Data set of distance to the site's neighbours and density of states near the Fermi level for point defects in crystals that contain germanium

For 10 point defects in crystals that contain germanium, the table reports the distance to the site's neighbours and density of states near the Fermi level. These are calculated values: VASP 6.6.1 was used with PBEsol throughout.

| crystal | crystal structure | defect | mean distance to neighbours (Å) | DOS within 0.4 eV of the Fermi level (states/eV per atom) |
|---|---|---|---|---|
| Ti3NbSi2Ge2 | Pmmm | 25% Sb | 2.89 | 0.6 |
| Si5Ge4Sn | R3m | 8.33% Sb | 2.60 | 0.2 |
| Si5Ge2C3 | R3m | 16.7% B | 1.95 | 0.2 |
| Pd2SiGe | Pmn2_1 | 25% Sb, −3% biaxial strain in the (010) plane | 2.77 | 0.3 |
| Si2GeSn | R3m | 14.3% Sb, −2.4% biaxial strain in the (0001) plane | 2.69 | 0.2 |
| Pt2SiGe | Pm | 25% Al | 2.67 | 0.2 |
| Si3Ge3Sn4 | Imm2 | 25% As | 2.50 | 0.2 |
| Ge3Sn | R3m | 4.76% P | 2.46 | 0.2 |
| CaHgGeSb2 | P-6m2 | 25% Sc | 3.47 | 0.4 |
| SiGe2Sn | P6_3mc | 25% Nb, +0.8% biaxial strain in the (0001) plane | 2.53 | 0.3 |

CaHgGeSb2 with 25% Sc has the largest distance to the site's neighbours in this set, 3.47 Å, while Si5Ge2C3 with 16.7% B has the smallest, 1.95 Å. The distance to the site's neighbours and the density of states near the Fermi level tend to go together in this table: a larger distance to the site's neighbours usually comes with a higher density of states near the Fermi level. Si2GeSn with 14.3% Sb and SiGe2Sn with 25% Nb go against this tendency. The distance to the site's neighbours of Si2GeSn with 14.3% Sb (2.69 Å) is larger than that of SiGe2Sn with 25% Nb (2.53 Å), yet its density of states near the Fermi level (0.2 states/eV per atom) is lower than the density of states near the Fermi level of SiGe2Sn with 25% Nb (0.3 states/eV per atom).